The table below lists the formation energy and minimum direct gap of 8 crystals that contain hydrogen, calculated with PW91 in SIESTA. The column for mean atomic mass is computed from the formula of each crystal and is independent of the method used.

```
crystal             mean atomic mass (u)  formation energy (eV/atom)  minimum direct gap (eV)
MgH2 (Pnma)                          8.8                      -0.191                      3.4
Li4H3ClO3 (P2_1/m)                  10.4                      -1.751                      4.7
CaH2 (Pnma)                         14.0                      -0.693                      3.7
Li4H3BrO3 (P2_1/m)                  14.4                      -1.714                      4.6
ScH2F (P4/mmm)                      16.5                      -1.569                      2.2
Li4H3IO3 (P2_1/m)                   18.7                      -1.665                      4.4
SrH2 (Pnma)                         29.9                      -0.699                      3.9
BaH2 (Pnma)                         46.4                      -0.673                      3.5
```

Of the crystals in the table, Li4H3ClO3 has the largest minimum direct gap at 4.7 eV, and ScH2F the smallest at 2.2 eV. A larger minimum direct gap mostly goes together with a lower formation energy in this table. Not every pair follows the trend, however. CaH2 has a larger minimum direct gap than ScH2F, with 3.7 eV compared with 2.2 eV, but its formation energy of -0.693 eV/atom is higher than the -1.569 eV/atom of ScH2F. Descending one group of the periodic table gives the series Li4H3ClO3 4.7 eV, Li4H3BrO3 4.6 eV, Li4H3IO3 4.4 eV. The minimum direct gap decreases steadily along it.